A table of Debye temperature and shear modulus for crystals of space group P-43m

Here we summarize PET-OMat-S calculations in UPET 0.3.1 of the Debye temperature and shear modulus for 8 crystals of space group P-43m. The column with the mean atomic mass needs no calculation, since it follows from the formula.

| crystal | mean atomic mass (u) | elastic Debye temperature (K) | shear modulus (GPa) |
|---|---|---|---|
| Hg4Te3Se | 158 | 141 | 14.35 |
| ZnCd3Se4 | 90 | 202 | 17.86 |
| GaIn3As4 | 89 | 246 | 26.91 |
| GaIn3Bi4 | 156 | 137 | 12.98 |
| Ti4Co3IrSb4 | 87 | 372 | 69.83 |
| Ti4Ni3PtSi4 | 56 | 504 | 87.66 |
| Ge3As4 | 74 | 268 | 28.13 |
| GaIn3Sb4 | 113 | 188 | 18.44 |

There is a tendency for the Debye temperature and the shear modulus to rise together, so a higher Debye temperature usually comes with a higher shear modulus. One exception is ZnCd3Se4, with a Debye temperature of 202 K and a shear modulus of 17.86 GPa, compared with GaIn3Sb4, with a Debye temperature of 188 K and a shear modulus of 18.44 GPa. Its Debye temperature is higher, but its shear modulus is lower. The Debye temperature spans from 137 K for GaIn3Bi4 to 504 K for Ti4Ni3PtSi4. Along GaIn3As4 246 K, GaIn3Sb4 188 K, GaIn3Bi4 137 K, where one element moves down its group and the rest stays the same, the Debye temperature goes down at every step.